Table of formation energy, bulk modulus and volume per atom for a set of crystals that contain lanthanum

This report covers 9 crystals that contain lanthanum. Their formation energy, bulk modulus and volume per atom were obtained from r2SCAN calculations carried out in the unnamed plane-wave code and are given in the following table.

| crystal | formation energy (eV/atom) | bulk modulus (GPa) | volume per atom (Å³) |
|---|---|---|---|
| LaYAl2O6 (P4/mmm) | -3.57 | 216 | 10.4 |
| La2ScAlO6 (R-3) | -3.71 | 183 | 12.1 |
| La2MnCdO6 (R-3) | -2.78 | 151 | 12.9 |
| La2O3 (P-3m1) | -3.69 | 122 | 16.4 |
| La3TeS2 (I4/mmm) | -2.16 | 71 | 28.6 |
| LaAs (rock salt) | -1.85 | 70 | 29.8 |
| La4Sn3PbO4 (I4mm) | -2.36 | 64 | 23.7 |
| LaScPb (I4/mmm) | -0.66 | 57 | 30.4 |
| LaSb (rock salt) | -1.54 | 55 | 35.3 |

The values of bulk modulus are bounded by those of LaYAl2O6 and LaSb, at 216 GPa and 55 GPa respectively. On the whole, bulk modulus and volume per atom move in opposite directions across the table, although individual crystals depart from this. One departure from the trend concerns La3TeS2 and La4Sn3PbO4. With a bulk modulus of 71 GPa, La3TeS2 lies above La4Sn3PbO4 at 64 GPa, but its volume per atom, 28.6 Å³, is larger than that of La4Sn3PbO4, 23.7 Å³. Averaged over the 5 crystals that contain oxygen, the bulk modulus is 147 GPa. For the remaining crystals the mean is 63 GPa.